Calculated density, band gap and volume per atom of crystals that contain aluminium

Below are density, band gap and volume per atom for 8 crystals that contain aluminium. These are calculated values, obtained with PBEsol in VASP 6.6.1. The atomic mass column is taken from the formula. It was not calculated.

| crystal | mean atomic mass (u) | density (g/cm³) | band gap (eV) | volume per atom (Å³) |
|---|---|---|---|---|
| Y2ScAl2N5 (R3m) | 35 | 4.10 | 2.16 | 14.059 |
| LaAl2SbO6 (R32) | 41 | 6.42 | 1.74 | 10.625 |
| AlInB2N4 (R3m) | 27 | 4.93 | 0.80 | 9.238 |
| AlBAs2 (I2_12_12_1) | 47 | 4.36 | 0.77 | 17.856 |
| YScAl2N4 (P4/mmm) | 30 | 4.61 | 0.37 | 10.974 |
| Al4Ga3In3Sb10 (Pm) | 94 | 5.10 | 0.21 | 30.583 |
| Al6Co2NiRu3 (Cmmm) | 53 | 7.17 | 0.00 | 12.379 |
| Zr2HfAl3Ni3 (Amm2) | 69 | 7.38 | 0.00 | 15.456 |

In most cases, the crystal with the larger band gap has the lower density. Compare LaAl2SbO6 with YScAl2N4. The band gap is 1.74 eV for LaAl2SbO6 and 0.37 eV for YScAl2N4. The density is 6.42 g/cm³ for LaAl2SbO6 and 4.61 g/cm³ for YScAl2N4, so LaAl2SbO6 has the higher density despite its larger band gap.